Calculated shear modulus and volume per atom of 15 crystals of space group P4/mmm (r2SCAN, the unnamed code). Unlike the other columns, the mean atomic mass is taken from the formula.

| crystal | shear modulus (GPa) | mean atomic mass (u) | volume per atom (Å³) |
|---|---|---|---|
| CsRbBr2 | 9 | 94.55 | 37.78 |
| Y2BiSb | 38 | 127.14 | 30.72 |
| CaSn3Se2S2 | 31 | 77.28 | 25.68 |
| Li2MgAg | 14 | 36.51 | 17.69 |
| Sc2AlCo | 49 | 43.96 | 17.66 |
| TaW2Mo | 124 | 161.15 | 16.26 |
| Nb2RuMo | 99 | 95.71 | 16.23 |
| Ba3ZrHf2O9 | 106 | 66.95 | 14.67 |
| Ti2CoW | 71 | 84.63 | 14.64 |
| TiAl2Cu | 84 | 41.34 | 14.45 |
| CoNiSi4 | 96 | 38.33 | 12.65 |
| NiCu2Ag | 50 | 73.41 | 12.60 |
| Sr2GaSbO6 | 106 | 46.27 | 12.37 |
| ScGaN2 | 150 | 35.67 | 10.52 |
| TaCrC2 | 202 | 64.24 | 10.36 |

TaCrC2 has the highest shear modulus (202 GPa), CsRbBr2 the lowest shear modulus (9 GPa). On the whole, the shear modulus is lower where the volume per atom is larger. The trend does not hold for TaW2Mo and NiCu2Ag. TaW2Mo has the larger volume per atom, 16.26 Å³ against 12.60 Å³, but its shear modulus is higher, 124 GPa against 50 GPa.